## Density, volume per atom and minimum optical phonon frequency in crystals of space group Pm, calculated values

Below are 10 crystals of space group Pm. The columns give their density, volume per atom and minimum optical phonon frequency. These values come from PET-OMat-S+D3(BJ) calculations in UPET 0.3.1. Unlike the other values, the mean atomic mass is not computed. It comes from the formula alone.

| crystal | mean atomic mass (u) | density (g/cm³) | volume per atom (Å³) | min. optical phonon at Γ (cm⁻¹) |
|---|---|---|---|---|
| Al2InBP4 | 37.9 | 3.34 | 18.838 | 80.97 |
| Mg3HgSeS3 | 56.1 | 3.89 | 23.926 | 25.25 |
| NbVO5 | 32.0 | 4.23 | 12.560 | -398.32 |
| Al2InBAs4 | 59.9 | 4.64 | 21.453 | 58.54 |
| TiSn3Se5S3 | 74.6 | 5.27 | 23.523 | 27.71 |
| ZrSn3Se5S3 | 78.2 | 5.33 | 24.363 | 26.28 |
| Ga4Te3Se | 92.6 | 5.39 | 28.546 | 42.65 |
| HfSn3Se5S3 | 85.5 | 5.83 | 24.353 | 22.76 |
| ZrHfSe2S2 | 82.0 | 5.91 | 23.045 | 68.41 |
| Hf3Ge3N8 | 61.8 | 7.16 | 14.341 | -31.52 |

The minimum optical phonon frequency does not follow the density in any clear way here. Only one element differs along TiSn3Se5S3 27.71 cm⁻¹, ZrSn3Se5S3 26.28 cm⁻¹, HfSn3Se5S3 22.76 cm⁻¹. It moves down the periodic table within its group. The minimum optical phonon frequency goes down each time.

In the phonon table, imaginary frequencies appear with a minus sign. Where one appears, the structure is not stable in this form.